## Crystals of space group I-4: longitudinal speed of sound, minimum optical phonon frequency, shear modulus and elastic constant C13

The table lists the longitudinal speed of sound, minimum optical phonon frequency, shear modulus and elastic constant C13 of 14 crystals of space group I-4, calculated with PET-MAD-S 1.6 in UPET 0.3.1.

| crystal | longitudinal speed of sound (km/s) | min. optical phonon at Γ (cm⁻¹) | shear modulus (GPa) | C13 (GPa) |
|---|---|---|---|---|
| AlGaCuSe4 | 3.7 | 79.5 | 18.81 | 34 |
| AlInAg2Te4 | 3.3 | 31.0 | 13.99 | 37 |
| Tl2CuAgTe4 | 3.0 | 37.9 | 13.73 | 39 |
| Al4GaSb5 | 4.4 | 70.6 | 26.36 | 39 |
| MgCu2SnTe4 | 3.5 | 52.7 | 16.84 | 39 |
| Cu2HgSnTe4 | 3.3 | 38.6 | 17.10 | 40 |
| GaIn4As5 | 4.1 | 65.0 | 27.96 | 45 |
| AlGaAg2Se4 | 3.8 | 32.9 | 17.86 | 46 |
| CdCu2SiSe4 | 4.2 | 47.8 | 23.53 | 54 |
| CuAgHgGeS4 | 4.0 | 33.1 | 19.93 | 54 |
| MgCd4S5 | 4.4 | 59.1 | 15.98 | 55 |
| GaAg2BS4 | 4.6 | 32.4 | 18.37 | 62 |
| YAl2InN4 | 7.0 | 167.5 | 63.95 | 139 |
| AlGa4N5 | 7.9 | 197.5 | 115.32 | 149 |

Most crystals with a higher elastic constant C13 also have a higher longitudinal speed of sound, with some exceptions. AlGaAg2Se4 and Al4GaSb5 go against this. AlGaAg2Se4 has the higher elastic constant C13 (46 GPa against 39 GPa), yet its longitudinal speed of sound, 3.8 km/s, is lower than that of Al4GaSb5, 4.4 km/s. No crystal in the table exceeds the elastic constant C13 of AlGa4N5, 149 GPa, and none falls below that of AlGaCuSe4, 34 GPa.